Effective electron mass, elastic constant C12, elastic constant C11 and elastic constant C33 across crystals that contain phosphorus

This brief covers 6 crystals that contain phosphorus. For each, it gives effective electron mass, elastic constant C12, elastic constant C11 and elastic constant C33. The values come from r2SCAN calculations run in VASP 6.6.1.

| crystal | structure | electron mass (mₑ) | C12 (GPa) | C11 (GPa) | C33 (GPa) |
|---|---|---|---|---|---|
| ScCdPS | R3m | 0.273 | 51 | 84 | 99.70 |
| Al4SbAs2P | P-42m | 0.223 | 53 | 112 | 112.57 |
| AlCdPS | R3m | 0.198 | 49 | 123 | 148.98 |
| Al3As2P | P3m1 | 0.324 | 50 | 153 | 163.43 |
| BPO4 | I-4 | 0.556 | −40 | 159 | 177.76 |
| AlGa2P3 | P3m1 | 0.378 | 53 | 173 | 184.82 |

Sorting by effective electron mass roughly sorts by elastic constant C33 too. The crystals with a larger effective electron mass mostly show a higher elastic constant C33. Not every pair fits. For ScCdPS, the effective electron mass is 0.273 mₑ, larger than the 0.198 mₑ of AlCdPS. Its elastic constant C33 of 99.70 GPa is lower than the 148.98 GPa of AlCdPS.